## Computed values of band gaps for crystals that contain oxygen

For this report, the band gaps of 8 crystals that contain oxygen were calculated with r2SCAN using GPAW, and the results are collected in the following table. Unlike the other columns, the mean atomic mass was not calculated but taken from the formula of each crystal.

```
crystal    structure  mean atomic mass (u)  band gap (eV)
CaCO3           P321                    20           5.69
TiSi3O8         Immm                    22           2.27
HfTi3O8           P2                    38           3.16
Zr2HfTiO8       Cmmm                    45           2.98
Y2O3         P-42_1c                    45           3.88
Ba2HfNbO6      Fm-3m                    64           0.00
BaW2O6         P-31m                    67           0.00
WO2           rutile                    72           0.00
```

Crystals with a larger band gap tend to have a lower mean atomic mass, although this is a general tendency and not a strict rule. Not all crystals fit this pattern, as the case of Y2O3 and TiSi3O8 shows: the band gap of Y2O3 is larger (3.88 eV against 2.27 eV), while its mean atomic mass is higher (45 u against 22 u).